## Crystals that contain calcium: minimum direct gaps

The following values of the minimum direct gaps refer to 15 crystals that contain calcium and were obtained from PBE calculations performed with VASP. The structural parameters on which these values rest were obtained in an earlier relaxation with PBEsol. The mean atomic mass is included for reference. It is derived from the composition, not calculated.

| crystal | structure | mean atomic mass (u) | minimum direct gap (eV) |
|---|---|---|---|
| BaCaMg4Bi4 | P2/m | 111.05 | 0.45 |
| CaHf2PbO6 | Pmm2 | 70.03 | 3.30 |
| Cs2CaCl4 | I4/mmm | 63.96 | 5.37 |
| CaScTlN2 | R3m | 63.49 | 2.01 |
| BaCaHf2O6 | Pm | 63.04 | 3.87 |
| BaCaZr2O6 | Pm | 45.59 | 3.50 |
| Ca2In2O5 | C2/c | 43.31 | 1.14 |
| BaCa3O4 | C2/m | 40.20 | 3.04 |
| SrCaO2 | Pnma | 39.92 | 3.23 |
| CaCdF4 | R-3m | 38.08 | 4.79 |
| BaCaTi2O6 | Pm | 36.91 | 2.34 |
| Ca2Nb2O7 | Fd-3m | 34.36 | 1.67 |
| Ca2TiSnO6 | P4/mmm | 34.27 | 2.46 |
| CaF2 | fluorite | 26.02 | 7.68 |
| CaCO3 | R-3c | 20.02 | 5.16 |

For this set of crystals, knowing the mean atomic mass gives little indication of the minimum direct gap.